Calculated minimum direct gaps for crystals of four elements

Calculations with MS2 in GPAW gave the minimum direct gaps listed here. The table holds 10 crystals of four elements. These calculations start from structures relaxed with PBEsol. The mean atomic mass does not depend on the method. It follows from the formula.

```
crystal	mean atomic mass (u)	minimum direct gap (eV)
Sn2Pb3Te4Se (Cm)	144.8	0.20
Si3Ge5SnPb (P1)	77.3	0.83
Ga3InTl2P6 (P-4m2)	76.5	0.82
Ba2ZnWO6 (Fm-3m)	62.0	3.35
LaLuMgO4 (I4mm)	57.5	3.25
LiTa2AgO6 (R3)	57.3	2.26
AlGaAsP (Pmc2_1)	50.7	1.70
HfTiSn2O8 (P-1)	49.3	2.57
AlGa2InO6 (R3)	37.7	2.98
Al2Ga2GeO8 (C2/m)	30.3	3.38
```

The minimum direct gap ranges from 0.20 eV for Sn2Pb3Te4Se to 3.38 eV for Al2Ga2GeO8. Compare mean atomic mass and minimum direct gap. In most cases, the crystal with the higher mean atomic mass has the smaller minimum direct gap. The tendency does not hold for Ba2ZnWO6 and AlGaAsP. The mean atomic mass is 62.0 u for Ba2ZnWO6 and 50.7 u for AlGaAsP. The minimum direct gap is 3.35 eV for Ba2ZnWO6 and 1.70 eV for AlGaAsP, so larger for Ba2ZnWO6. The same happens with LaLuMgO4 and HfTiSn2O8. Here LaLuMgO4 has a higher mean atomic mass of 57.5 u, while HfTiSn2O8 has 49.3 u. Still, the minimum direct gap of LaLuMgO4 is larger: 3.25 eV, compared with 2.57 eV for HfTiSn2O8. 6 crystals here contain oxygen. Their mean minimum direct gap is 2.96 eV. For the others, it is 0.89 eV.

Calculations of this kind leave one question open: can all these crystals be made? Some exist only on paper.